A table of minimum direct gaps for crystals that contain sodium

For 13 crystals that contain sodium, the following table gives the minimum direct gaps as calculated with PBEsol in FLEUR. All calculations start from crystal structures relaxed with PBE. The mean atomic mass is fixed by the formula, so it is not a calculated result like the rest.

| crystal | mean atomic mass (u) | minimum direct gap (eV) |
|---|---|---|
| NaBiS2 (Fdd2) | 74.02 | 1.3 |
| Cs2NaLuCl6 (Fm-3m) | 67.65 | 5.1 |
| NaBiO2 (C2/c) | 65.99 | 1.2 |
| Na3Bi2PS6 (P-3m1) | 59.19 | 0.6 |
| NaLuO2 (I4_1/amd) | 57.49 | 3.7 |
| NaScHf2O6 (I-42m) | 52.09 | 3.2 |
| Ba2NaLiPd2H6 (P-3m1) | 43.62 | 1.7 |
| NaLiNb2O6 (R3) | 31.17 | 3.2 |
| Na3Li3As2 (P3m1) | 29.95 | 0.6 |
| NaCoO2 (R-3m) | 28.48 | 0.9 |
| Na2S (antifluorite) | 26.01 | 2.3 |
| Na3P (P6_3/mmc) | 24.99 | 0.4 |
| NaF (CsCl type) | 20.99 | 5.9 |

The minimum direct gap ranges from 0.4 eV for Na3P up to 5.9 eV for NaF. The minimum direct gap does not follow the mean atomic mass in any obvious way across this set of crystals. The 3 crystals that contain bismuth have a mean minimum direct gap of 1.0 eV. The others average 2.7 eV.